**Survey of volume per atom and minimum optical phonon frequency across crystals of four elements**

Listed below are 16 crystals of four elements together with their volume per atom and minimum optical phonon frequency, each obtained from a PET-OMAD-S calculation in UPET 0.3.1.

```
crystal      structure  volume per atom (Å³)  min. optical phonon at Γ (cm⁻¹)
K2Ca2SbAs         P4mm                 35.14                             46.1
Pb4Te2SeS           Cm                 29.63                             13.5
AlInAsP            R3m                 24.08                             56.4
InB2PN2           P3m1                 10.98                            125.3
HfTiW2O8          Cmm2                 11.32                            107.8
Zr2HfMoSi4        Pmmm                 16.47                           -116.3
BaCaAu2Si2        Pmm2                 23.98                             59.5
InB3As2N2         P3m1                 12.29                            -36.7
Cd2PbSe2S        P-3m1                 23.29                             53.5
AlIn4Sb2As3        R3m                 29.61                             26.8
ZnCd4Se3S2        Imm2                 25.45                             32.3
Li2Ga2SnAs        P3m1                 19.17                             68.9
Ta2RuCN2            Pm                 11.24                            -96.9
Ta3W2Si2C3         R3m                 12.77                            -28.6
InAg5SnSb         Pmm2                 19.52                             45.4
ScInHgC2         P-4m2                 17.43                            -67.2
```

- No clear relationship between the volume per atom and the minimum optical phonon frequency emerges from this table.
- In terms of minimum optical phonon frequency, InB2PN2 (125.3 cm⁻¹) and Zr2HfMoSi4 (-116.3 cm⁻¹) mark the two ends of the range.
- A mean minimum optical phonon frequency of -64.2 cm⁻¹ is found for the 3 crystals that contain carbon, and one of 37.1 cm⁻¹ for those that do not.

Where the table shows a negative frequency, the mode is in fact imaginary. This means the structure in question is not stable in its present form. Calculations of this sort leave open whether each of these crystals can be made. Some have so far existed only on paper.